Films that contain zirconium: electron affinity, ionisation energy and minimum direct gap

This table gives calculated electron affinity, ionisation energy and minimum direct gap for 7 films that contain zirconium. The calculations used HSE06@PBE and were run in GPAW. All structures had been relaxed with LDA before these calculations.

```
crystal         crystal structure    film  electron affinity (eV)  ionisation energy (eV)  minimum direct gap (eV)
Cs2ZrF6(10-10)              P-3m1  10.7 Å                     0.5                     9.0                    8.494
ZrO2(010)                  P2_1/c  10.4 Å                     1.3                     4.7                    3.412
ZrHfO4(100)                  Pmmn   5.3 Å                     1.4                     5.7                    4.266
CaZrO3(11-20)                P3m1   3.5 Å                     1.5                     6.7                    5.275
ZrSO(001)                   P2_13   8.5 Å                     2.2                     5.4                    3.395
ZrSiO4(110)              I4_1/amd   9.3 Å                     2.6                     9.1                    6.481
Zr2TeSO2(100)                P2_1  17.4 Å                     3.7                     5.8                    2.389
```

As a rule, a higher ionisation energy comes with a larger minimum direct gap here, with some exceptions. Zr2TeSO2(100) and ZrO2(010) run the other way. The ionisation energy of Zr2TeSO2(100), at 5.8 eV, is higher than the 4.7 eV of ZrO2(010), yet the minimum direct gap of Zr2TeSO2(100) is smaller, at 2.389 eV against 3.412 eV. The range of minimum direct gap runs from 2.389 eV for Zr2TeSO2(100) up to 8.494 eV for Cs2ZrF6(10-10).